### Point defects in crystals that contain gallium: change in volume per atom, maximum gap near the Fermi level and distance to the site's neighbours

For 14 point defects in crystals that contain gallium, the change in volume per atom, maximum gap near the Fermi level and distance to the site's neighbours were calculated with PBE+D3(BJ) in the unnamed code and collected in the table below.

```
crystal       crystal structure                                                                defect  change in volume (%)  max. gap near the Fermi level (eV)  mean distance to neighbours (Å)
GaIn3Te2Se2                P3m1                                            Cl-doped, cell of 32 atoms                   0.6                                 0.2                             2.69
GaIn2Se3                     P1                                            Sn-doped, cell of 36 atoms                   1.4                                 0.2                             2.75
Ga2TeSe                     R3m                    7.69% As, −0.5% biaxial strain in the (0001) plane                  −1.3                                 0.2                             2.47
Ga3InTeSe3                 P3m1                                             S-doped, cell of 32 atoms                  −0.7                                 0.2                             2.42
Ga3InTe2Se2                P3m1                                                              11.1% Sn                   0.1                                 0.3                             2.68
GaInTeSe                    R3m                                            Bi-doped, cell of 28 atoms                  −0.2                                 0.3                             2.71
Ga4TeSe3                   P3m1                                                               3.7% Cl                   0.1                                 0.3                             2.58
Ga3In3Te4Se2                 Cm                                            Br-doped, cell of 36 atoms                  −0.9                                 0.4                             2.81
GaSe                      P-6m2                                                              2.78% Ge                   0.3                                 0.5                             2.53
Ga3InSe4                   P3m1                                            Te-doped, cell of 32 atoms                   1.4                                 0.5                             2.78
Al2Ga2Se3S                 P3m1                                             P-doped, cell of 48 atoms                  −1.1                                 0.5                             2.31
Ga3InSe3S                  P3m1                                             I-doped, cell of 32 atoms                   1.5                                 0.7                             2.78
GaS                        R-3m  Zn-doped, +2.4% biaxial strain in the (0001) plane, cell of 28 atoms                  −1.6                                 0.8                             2.38
Ga3InS4                    P3m1                                            Zn-doped, cell of 32 atoms                  −2.2                                 1.0                             2.36
```

In most pairs of crystals, the one with the larger distance to the site's neighbours also had the larger change in volume per atom. Not every pair followed it. Br-doped Ga3In3Te4Se2 had a larger distance to the site's neighbours than Cl-doped GaIn3Te2Se2 (2.81 Å against 2.69 Å), but a change in volume per atom of −0.9 %, which was smaller than the 0.6 % of Cl-doped GaIn3Te2Se2. Averaged over the 9 crystals that contain indium, the distance to the site's neighbours was 2.66 Å. For the remaining crystals the mean was 2.45 Å. The largest distance to the site's neighbours in the table belonged to Br-doped Ga3In3Te4Se2 (2.81 Å), the smallest to P-doped Al2Ga2Se3S (2.31 Å).